## Calculated lattice parameter a and density of states near the Fermi level for crystals with the Heusler structure

Calculated lattice parameter a and density of states near the Fermi level of 10 crystals with the Heusler structure are collected in the table. All values were obtained with PBEsol in Quantum ESPRESSO 7.5.

```
crystal  a (Å)  DOS within 0.2 eV of the Fermi level (states/eV per atom)
TiNbMo2  6.320                                                      1.092
LiPd2Sn  6.252                                                      0.398
LiPd2Ge  5.987                                                      0.441
TaAlNi2  5.919                                                      0.581
NbAlCo2  5.889                                                      0.394
Al2CoNi  5.690                                                      0.722
MgZnPd2  6.134                                                      0.427
Mn2MoSi  5.719                                                      0.482
HfAlCu2  6.131                                                      0.297
LiPd2Si  5.877                                                      0.417
```

In this table, the density of states near the Fermi level and the lattice parameter a vary largely independently of each other.